### Tabulated work function and density of states near the Fermi level of films that contain cobalt

Calculations with r2SCAN+rVV10 in VASP provided the work function and density of states near the Fermi level of 12 films that contain cobalt, which are listed in the table below. Structural relaxation preceded these calculations and was performed with r2SCAN.

| crystal | crystal structure | film | work function (eV) | DOS within 0.2 eV of the Fermi level (states/eV per atom) |
|---|---|---|---|---|
| TiCoSiGe(100) | Pmn2_1 | 3.8 Å | 4.705 | 1.05 |
| TiAl2CoNi2(010) | Amm2 | 8.1 Å | 4.669 | 0.72 |
| HfCoNiSi2(100) | P4/nmm | 7.4 Å | 4.704 | 0.70 |
| Al2CoNi(100) | P2_1 | 13.7 Å | 4.669 | 0.60 |
| CoWP(001) | Pnma | 6.7 Å | 4.329 | 0.56 |
| CoPtSiGe(010) | Pmc2_1 | 6.0 Å | 4.650 | 0.53 |
| CoNiB2(001) | P2_1/m | 16.0 Å | 4.669 | 0.45 |
| CoSi2(111) | fluorite | 15.3 Å | 5.288 | 0.45 |
| CoNiSi2(010) | Pmc2_1 | 11.5 Å | 4.219 | 0.43 |
| TiCoSi4(010) | Amm2 | 6.9 Å | 4.692 | 0.38 |
| Co3Ni2Si10(100) | C2/m | 10.9 Å | 5.074 | 0.35 |
| CoNi2Si6(100) | I4/mmm | 7.6 Å | 5.032 | 0.24 |

Of all entries, TiCoSiGe(100) shows the highest density of states near the Fermi level and CoNi2Si6(100) the lowest, with values of 1.05 states/eV per atom and 0.24 states/eV per atom. Here the work function varies without clear regard to the density of states near the Fermi level. Averaged over the 3 crystals that contain titanium, the density of states near the Fermi level is 0.72 states/eV per atom. For the remaining crystals the mean is 0.48 states/eV per atom.